Calculated bulk modulus, lattice parameter a and Young's modulus for crystals of space group Pm

None of the values in this table are measured. The bulk modulus, lattice parameter a and Young's modulus of these 6 crystals of space group Pm come from rigid-ion Morse calculations carried out in LAMMPS.

```
crystal        bulk modulus (GPa)  a (Å)  Young's modulus (GPa)
TiSi2GeO8                   280.4  4.364                  346.5
ZrGeSn2O8                   240.2  4.688                  313.1
Mg3ZnSn2O8                  140.0  5.048                  149.9
CaZn3O4                     118.5  5.238                   54.2
Mg3CoO4                     116.9  5.090                   82.7
Li4MgZnSiGeO8               113.0  4.933                  105.0
```

On the whole, Young's modulus and bulk modulus move in the same direction here. Crystals with a higher Young's modulus mostly show a higher bulk modulus. Li4MgZnSiGeO8 and CaZn3O4 run against this: Li4MgZnSiGeO8 has the higher Young's modulus (105.0 GPa against 54.2 GPa), yet its bulk modulus is lower (113.0 GPa against 118.5 GPa). The 3 crystals that contain magnesium have a mean bulk modulus of 123.3 GPa. For the others the mean is 213.0 GPa.

Calculations of this kind do not show whether all of these crystals can be made. Some of them exist only on paper.